Computed defect formation energy and maximum atomic spin moment across point defects in crystals that contain gallium

We report the defect formation energy and maximum atomic spin moment of 10 point defects in crystals that contain gallium, calculated at the PBEsol level with Quantum ESPRESSO 7.5.

```json
[
  {"crystal": "AlGa3In2N6", "crystal structure": "Cm", "defect": "N interstitial, cell of 25 atoms", "defect formation energy (eV)": 3.67, "max. spin moment of an atom (μB)": 0.298},
  {"crystal": "Sr3GaN3", "crystal structure": "P6_3/m", "defect": "Sr vacancy, cell of 27 atoms", "defect formation energy (eV)": 5.25, "max. spin moment of an atom (μB)": 0.303},
  {"crystal": "AlGaAsP", "crystal structure": "Pmm2", "defect": "As interstitial, cell of 33 atoms", "defect formation energy (eV)": 3.40, "max. spin moment of an atom (μB)": 0.135},
  {"crystal": "MnGa", "crystal structure": "P4/mmm", "defect": "Ga-on-Mn antisite, cell of 32 atoms", "defect formation energy (eV)": 0.45, "max. spin moment of an atom (μB)": 2.565},
  {"crystal": "Y2GaN3", "crystal structure": "P3m1", "defect": "Y vacancy (site 1 of 4), cell of 35 atoms", "defect formation energy (eV)": 9.92, "max. spin moment of an atom (μB)": 0.551},
  {"crystal": "Mn6GaInC2", "crystal structure": "Fm-3m", "defect": "In vacancy, cell of 39 atoms", "defect formation energy (eV)": 2.64, "max. spin moment of an atom (μB)": 1.781},
  {"crystal": "ScAlGaInO6", "crystal structure": "R3", "defect": "Ga vacancy, cell of 39 atoms", "defect formation energy (eV)": 9.26, "max. spin moment of an atom (μB)": 0.424},
  {"crystal": "GaIn5P6", "crystal structure": "P3m1", "defect": "Ga-on-P antisite (site 1 of 6), cell of 36 atoms", "defect formation energy (eV)": 2.11, "max. spin moment of an atom (μB)": 0.003},
  {"crystal": "GaPbBO4", "crystal structure": "Pnma", "defect": "Ga vacancy, cell of 27 atoms", "defect formation energy (eV)": 9.41, "max. spin moment of an atom (μB)": 0.339},
  {"crystal": "Sc2GaN3", "crystal structure": "P3m1", "defect": "Ga vacancy (site 1 of 2), cell of 35 atoms", "defect formation energy (eV)": 6.59, "max. spin moment of an atom (μB)": 0.514}
]
```

The largest maximum atomic spin moment in the table belongs to the Ga-on-Mn antisite in MnGa (2.565 μB), the smallest to the Ga-on-P antisite in GaIn5P6 (0.003 μB). In this set, maximum atomic spin moment and defect formation energy appear unrelated.

Defect energies are for neutral defects, with atoms exchanged with the pure elements.